Comparing volume per atom and density of states near the Fermi level across crystals that contain lithium

Here we look at 15 crystals that contain lithium. Their volume per atom and density of states near the Fermi level were calculated with PW91, using Quantum ESPRESSO 7.5, and are given in the table.

```
crystal                volume per atom (Å³)  DOS within 0.2 eV of the Fermi level (states/eV per atom)
Li2GaRh (F-43m)                       13.50                                                      0.339
LiAg2Ge (Heusler)                     16.67                                                      0.253
LiRh2Si2 (P4/mbm)                     13.71                                                      0.239
Li2TlAu (F-43m)                       18.49                                                      0.318
Li2GaAu (F-43m)                       15.19                                                      0.304
LiCd (Fd-3m)                          19.02                                                      0.340
LiAl (Fd-3m)                          16.16                                                      0.174
Li2InRh (F-43m)                       15.78                                                      0.369
Li3In2 (R-3m)                         19.32                                                      0.222
LiAg (CsCl type)                      15.96                                                      0.288
LiZn (Fd-3m)                          14.63                                                      0.316
Li3Ga2 (R-3m)                         15.34                                                      0.196
LiHg2Si2 (P4/mbm)                     20.03                                                      0.400
Li2AlRh (F-43m)                       13.53                                                      0.337
LiMgSn (half-Heusler)                 22.18                                                      0.450
```

- In this table we could not see any clear relation between the density of states near the Fermi level and the volume per atom.
- We can follow a single element down its group in Li2AlRh 0.337 states/eV per atom, Li2GaRh 0.339 states/eV per atom, Li2InRh 0.369 states/eV per atom. The density of states near the Fermi level increases at each step.
- Of all the crystals in the table, LiMgSn has the highest density of states near the Fermi level (0.450 states/eV per atom) and LiAl the lowest (0.174 states/eV per atom).